Listed below are 16 crystals of two elements with their minimum direct gaps, as calculated with PBE in Elk 10.4.9. Structural relaxation had been carried out earlier with a different method, PBEsol. The column of mean atomic masses was obtained from the formulas, not from the calculations.

<table>
<tr><th>crystal</th><th>minimum direct gap (eV)</th><th>mean atomic mass (u)</th></tr>
<tr><td>LiF (rock salt)</td><td>9.261</td><td>12.97</td></tr>
<tr><td>SiC (P3m1)</td><td>2.861</td><td>20.05</td></tr>
<tr><td>CaF2 (Pmc2_1)</td><td>6.830</td><td>26.02</td></tr>
<tr><td>CaF2 (P4/mmm)</td><td>5.777</td><td>26.02</td></tr>
<tr><td>TiO2 (fluorite)</td><td>1.868</td><td>26.62</td></tr>
<tr><td>K2O (antifluorite)</td><td>2.510</td><td>31.40</td></tr>
<tr><td>ZnF2 (rutile)</td><td>3.618</td><td>34.46</td></tr>
<tr><td>Y2O3 (R-3c)</td><td>4.712</td><td>45.16</td></tr>
<tr><td>SnO2 (P4_2/nmc)</td><td>1.071</td><td>50.24</td></tr>
<tr><td>SiGe (I-4m2)</td><td>0.563</td><td>50.36</td></tr>
<tr><td>HfO2 (I4_1/amd)</td><td>4.751</td><td>70.16</td></tr>
<tr><td>ZnSe (wurtzite)</td><td>1.391</td><td>72.18</td></tr>
<tr><td>PbCl2 (fluorite)</td><td>4.004</td><td>92.70</td></tr>
<tr><td>Te8S (C2)</td><td>0.220</td><td>116.98</td></tr>
<tr><td>AgI (wurtzite)</td><td>1.365</td><td>117.39</td></tr>
<tr><td>HgTe (P3_221)</td><td>0.555</td><td>164.09</td></tr>
</table>

A larger minimum direct gap mostly went together with a lower mean atomic mass. Not every crystal followed this tendency. HfO2, with a minimum direct gap of 4.751 eV, had a larger minimum direct gap than TiO2 (1.868 eV), yet its mean atomic mass of 70.16 u was higher than the 26.62 u of TiO2. PbCl2 and SnO2 likewise did not follow the tendency: with 4.004 eV against 1.071 eV, PbCl2 had the larger minimum direct gap, while its mean atomic mass was higher, at 92.70 u against 50.24 u for SnO2. With a minimum direct gap of 0.563 eV, SiGe was close to HgTe (0.555 eV), but its mean atomic mass of 50.36 u differed clearly from the 164.09 u of HgTe.